### Crystals that contain platinum: maximum atomic spin moment and degree of spin polarisation near the Fermi level

Using LDA (VWN) in FLEUR MaX-R8.1, we obtain the maximum atomic spin moment and degree of spin polarisation near the Fermi level of 9 crystals that contain platinum. The table below lists the results. A relaxation with PBE provides the crystal structures used here. The mean atomic mass is given by the formula and is not a calculated result.

```
crystal      structure  max. spin moment of an atom (μB)  mean atomic mass (u)  degree of spin polarisation (%)
DyPtBi    half-Heusler                             4.749                188.85                             94.2
FeNi6Pt           Pmm2                             2.891                 75.39                             70.8
FeNi2Pt           P2/m                             2.810                 92.08                             65.0
Co3NiPt4         Im-3m                             1.958                126.98                             79.0
CoNiPdPt          Pmmm                             1.951                104.78                             68.8
CoNi2Pt           P2/m                             1.752                 92.85                             70.6
Ni2PdPt           P2/m                             0.828                104.72                             67.9
NiPt              R-3m                             0.779                126.89                             63.6
Al2CoPt         P4/mmm                             0.635                 76.99                              0.3
```

The maximum atomic spin moment ranges from 0.635 μB for Al2CoPt to 4.749 μB for DyPtBi. On the whole, the degree of spin polarisation near the Fermi level rises with the maximum atomic spin moment, with some exceptions. Compared with CoNi2Pt, FeNi2Pt has a larger maximum atomic spin moment, 2.810 μB against 1.752 μB, but a degree of spin polarisation near the Fermi level that is lower, 65.0 % against 70.6 %.